## Calculated Fermi velocity and degree of spin polarisation near the Fermi level of crystals that contain iron

Here we look at 20 crystals that contain iron. Their Fermi velocity and degree of spin polarisation near the Fermi level, as listed below, are results of calculations with PBE, performed in Quantum ESPRESSO 7.5. Before these calculations were made, the structures were relaxed with PBEsol.

| crystal | structure | mean Fermi velocity (×10⁵ m/s) | degree of spin polarisation (%) |
|---|---|---|---|
| AlFeCo2 | Heusler | 6.75 | 72 |
| FePdPt2 | Pmmm | 3.83 | 7 |
| FeNi | R-3m | 3.69 | 54 |
| FeCoNiPt | Pmmm | 3.60 | 50 |
| Fe2NiPt | P2/m | 3.22 | 54 |
| FePt | CsCl type | 3.17 | 81 |
| FeRh | CsCl type | 3.13 | 80 |
| FeCo2 | P-3m1 | 3.06 | 60 |
| Fe2CoNi | Pmmm | 3.05 | 54 |
| MnFe2 | Fmmm | 3.02 | 46 |
| Fe2ReSi | Heusler | 3.01 | 66 |
| Fe2CoNi | I4/mmm | 2.99 | 53 |
| FeSi | P6_3/mmc | 2.91 | 52 |
| Fe2CoNi | P2/m | 2.80 | 53 |
| MnFe2Co | Immm | 2.77 | 33 |
| MnFeCoNi | P4mm | 2.64 | 21 |
| TiVFe2 | P4/mmm | 2.52 | 60 |
| Fe2PI | R-3m | 2.01 | 48 |
| FeAgO2 | R-3m | 1.16 | 91 |
| CrFe2Si | Heusler | 1.01 | 100 |

The degree of spin polarisation near the Fermi level ranges from 7 % for FePdPt2 to 100 % for CrFe2Si. If we compare Fermi velocity and degree of spin polarisation near the Fermi level, no consistent pattern emerges in this set. If we separate the 3 crystals that contain manganese from the rest, we find an average degree of spin polarisation near the Fermi level of 33 % for this group and 61 % for the remaining crystals.